Here we turn to 10 crystals of two elements. Their Fermi velocity and density of states near the Fermi level, as listed in the table, come from calculations with PBEsol performed in PySCF. The crystal structures had been relaxed beforehand with PBE. The mean atomic mass is not a calculated result. It follows directly from the chemical formula.

```
crystal,structure,mean Fermi velocity (×10⁵ m/s),mean atomic mass (u),DOS within 0.2 eV of the Fermi level (states/eV per atom)
ErBi,rock salt,0.57,188,6.008
PrHg2,P6/mmm,0.88,181,3.436
ErLu,WC type,1.20,171,3.893
NbN,wurtzite,3.28,53,0.288
HfN,WC type,3.40,96,0.777
CoRh,WC type,3.65,81,1.069
TiS,rock salt,5.46,40,1.016
TaW,Cmmm,6.35,182,0.758
YBi,rock salt,7.42,149,0.155
PdGe,NiAs type,8.36,90,0.401
```

At the upper end of the Fermi velocity values stands PdGe with 8.36 ×10⁵ m/s. The lower end is held by ErBi, with 0.57 ×10⁵ m/s. A higher Fermi velocity generally goes along with a lower density of states near the Fermi level in this table. A comparison of TiS with NbN runs the other way. With 5.46 ×10⁵ m/s against 3.28 ×10⁵ m/s, the Fermi velocity of TiS is higher, while its density of states near the Fermi level, 1.016 states/eV per atom against 0.288 states/eV per atom, is higher.